**Comparison of distance to the site's neighbours and change in volume per atom across point defects in crystals that contain gallium**

For 13 point defects in crystals that contain gallium, the distance to the site's neighbours and change in volume per atom were calculated with PET-OMat-S+D3(BJ), using UPET 0.3.1, and the results are collected in the following table.

\begin{tabular}{lrrrr}
\hline
crystal & crystal structure & defect & mean distance to neighbours (Å) & change in volume (\%) \\
\hline
Al2GaN3 & Cm & Pb-doped, cell of 36 atoms & 2.158 & 3.1 \\
GaIn3P4 & R3m & 6.25\% Se & 2.660 & 1.3 \\
Ga3InSeS3 & P3m1 & As-doped, cell of 32 atoms & 2.413 & -0.2 \\
Ga2TeSe & P6\_3mc & S-doped, cell of 32 atoms & 2.428 & -0.8 \\
AlGaCu2O4 & P-3m1 & 12.5\% Mg & 1.908 & 1.0 \\
GaS & P6\_3/mmc & Sb-doped, cell of 32 atoms & 2.595 & 3.0 \\
Al4GaP5 & I-4 & 6.67\% Se & 2.503 & 0.6 \\
K3GaO3 & C2/m & Sr-doped, cell of 28 atoms & 2.629 & 0.7 \\
Ga2AsP & P-4m2 & 25\% Si, +1\% biaxial strain in the (001) plane & 2.385 & 0.4 \\
GaSe & P6\_3/mmc & 6.25\% Bi, −0.8\% biaxial strain in the (0001) plane & 2.714 & 1.5 \\
Ga3InAs4 & Amm2 & Sn-doped, cell of 32 atoms & 2.609 & 0.3 \\
GaIn3Se2S2 & P3m1 & 12.5\% Cl, −3\% biaxial strain in the (0001) plane & 2.563 & 0.3 \\
Ga3InTeSe3 & P3m1 & 8.33\% Bi & 2.695 & 2.1 \\
\hline
\end{tabular}

For the crystals listed here, the change in volume per atom cannot be predicted from the distance to the site's neighbours in any clear way. If the crystals that contain aluminium are taken separately, 3 in number, their mean distance to the site's neighbours is found to be 2.190 Å, compared with 2.569 Å for the remainder. A similar distance to the site's neighbours does not guarantee a similar change in volume per atom. For Sb-doped GaS and GaIn3Se2S2 with 12.5% Cl, the distance to the site's neighbours is 2.595 Å and 2.563 Å, but the change in volume per atom is 3.0 % and 0.3 %.